The following table holds calculated mean nearest-neighbour distance and net spin moment per atom for 12 crystals of four elements. The calculations used PBE and were run in the unnamed plane-wave code.

\begin{tabular}{lrr}
\hline
crystal & mean nearest-neighbour distance (Å) & net moment per atom (μB) \\
\hline
RbYCr2O6 (P4/mmm) & 2.06 & 0.400 \\
Ti3Co3Si2Ge (P-6) & 2.42 & 0.043 \\
Na4CrPtF12 (R-3m) & 2.07 & 0.111 \\
CaCoPdAs2 (I-4m2) & 2.61 & 0.000 \\
SrFe2SnO6 (P4/mmm) & 2.08 & 0.686 \\
TaVCN (Pmm2) & 2.16 & 0.027 \\
Ca2AgOsO6 (Fm-3m) & 2.13 & 0.133 \\
Ga3Fe3Co4Ni2 (P-3m1) & 2.46 & 1.181 \\
LaGdV2O8 (I-4m2) & 1.84 & 0.583 \\
Sc3GaCu2O8 (R-3m) & 2.04 & 0.143 \\
Na3LiFe4O8 (P1) & 1.95 & 0.000 \\
HfTa3Mn2Sb2 (Pm) & 2.65 & 0.353 \\
\hline
\end{tabular}

The mean net spin moment per atom is 0.622 μB for the 3 crystals that contain iron and 0.199 μB for the others. In this table, the net spin moment per atom and the mean nearest-neighbour distance are not related in any clear way.